The table below lists the shear modulus and elastic constant C44 of 15 crystals of space group I4/mcm, all calculated with PET-OMAD-S in UPET.

```
crystal  shear modulus (GPa)  C44 (GPa)
KBrF4                    9.6         10
KAuF4                    9.8         12
Ba5Ge3H                 10.5         11
KInTe2                  10.7          9
InTlTe2                 12.9         13
Sr5Ge3H                 20.7         25
Sc2Fe                   21.6         10
Zr2Fe                   25.0         16
Mg5Ge3H                 28.9         25
Hf2Ge                   72.5         82
BaZrO3                  73.8         51
Nb5Sn3                  80.5         72
NbV4Si3                102.9         78
Mn2B                   167.8        196
Cr2B                   171.1        194
```

The highest shear modulus in the table belongs to Cr2B, at 171.1 GPa, and the lowest to KBrF4, at 9.6 GPa. The shear modulus and the elastic constant C44 tend to move together. A higher shear modulus usually comes with a higher elastic constant C44, but not in every case. The tendency does not always hold. For Sc2Fe the shear modulus is 21.6 GPa, for KAuF4 it is 9.8 GPa. The elastic constant C44 of Sc2Fe is 10 GPa, which is lower than the 12 GPa of KAuF4. Likewise, when we compare Nb5Sn3 with Hf2Ge, Nb5Sn3 has the higher shear modulus of the two, at 80.5 GPa versus 72.5 GPa, whereas its elastic constant C44, 72 GPa, is lower than that of Hf2Ge, which is 82 GPa. The 3 crystals that contain potassium have a mean shear modulus of 10.0 GPa, the others one of 65.7 GPa.